Tabulated density, shear modulus, mean nearest-neighbour distance and longitudinal speed of sound of crystals of three elements

The following table contains calculated values of the density, shear modulus, mean nearest-neighbour distance and longitudinal speed of sound for 12 crystals of three elements. The calculations were performed in MACE with MACE-MPA-0.

```
crystal	structure	density (g/cm³)	shear modulus (GPa)	mean nearest-neighbour distance (Å)	longitudinal speed of sound (km/s)
Al3InN4	P-43m	4.43	99	1.951	8.5
SiSnC2	P-4m2	5.34	85	1.997	7.0
YWO4	Cmmm	6.83	69	2.038	6.2
Zn2HgO3	R-3m	8.29	31	2.083	4.5
ZrNb5C6	C2/m	7.44	178	2.248	8.7
Ba3Sn2O7	I4/mmm	6.57	61	2.265	5.4
Mn2Fe3Co3	Pmma	8.16	73	2.441	5.5
Al6Ni5Rh	P4/mmm	6.29	77	2.508	6.7
Co2NiRu	Cmmm	9.72	120	2.557	6.3
Al3GaPt2	Pn-3m	8.53	31	2.576	4.2
Fe5Rh4Ir	P4/m	10.69	57	2.609	5.1
DyPtBi	half-Heusler	12.40	36	2.910	3.4
```

The data indicate that shear modulus and longitudinal speed of sound tend to increase together. A higher shear modulus is mostly accompanied by a higher longitudinal speed of sound. This does not hold for Co2NiRu and SiSnC2. The shear modulus is 120 GPa for Co2NiRu and 85 GPa for SiSnC2, whereas the longitudinal speed of sound is 6.3 km/s for Co2NiRu and 7.0 km/s for SiSnC2, so that the longitudinal speed of sound of Co2NiRu is lower. The highest longitudinal speed of sound in the table belongs to ZrNb5C6 (8.7 km/s). The lowest belongs to DyPtBi (3.4 km/s).